Table of mean nearest-neighbour distance and density for crystals of space group C2/m

This entry covers 7 crystals of space group C2/m. Their mean nearest-neighbour distance and density come from r2SCAN calculations run in VASP. The mean atomic mass needs no calculation, since the formula alone fixes it.

\begin{tabular}{lrrr}
\hline
crystal & mean nearest-neighbour distance (Å) & density (g/cm³) & mean atomic mass (u) \\
\hline
Ba3Ge2Pb7 & 3.2031 & 8.5 & 167 \\
Na6CdSn2 & 3.0412 & 3.1 & 54 \\
Al2GaTe3 & 2.8509 & 5.5 & 84 \\
Zr2HfCo6Si6 & 2.3496 & 7.4 & 59 \\
LaInAu2O4 & 2.0810 & 8.6 & 89 \\
Li2VMoO4 & 2.0295 & 5.4 & 28 \\
Ti4Pb2O9F2 & 1.9901 & 6.2 & 46 \\
\hline
\end{tabular}

The density mostly rises along with the mean atomic mass. Ba3Ge2Pb7 and LaInAu2O4 go against this: Ba3Ge2Pb7 has a mean atomic mass of 167 u and LaInAu2O4 one of 89 u, but the density is 8.5 g/cm³ for Ba3Ge2Pb7 and 8.6 g/cm³ for LaInAu2O4, so that of Ba3Ge2Pb7 is lower. Of all the crystals listed, LaInAu2O4 comes out with the highest density (8.6 g/cm³), while Na6CdSn2 has the lowest (3.1 g/cm³).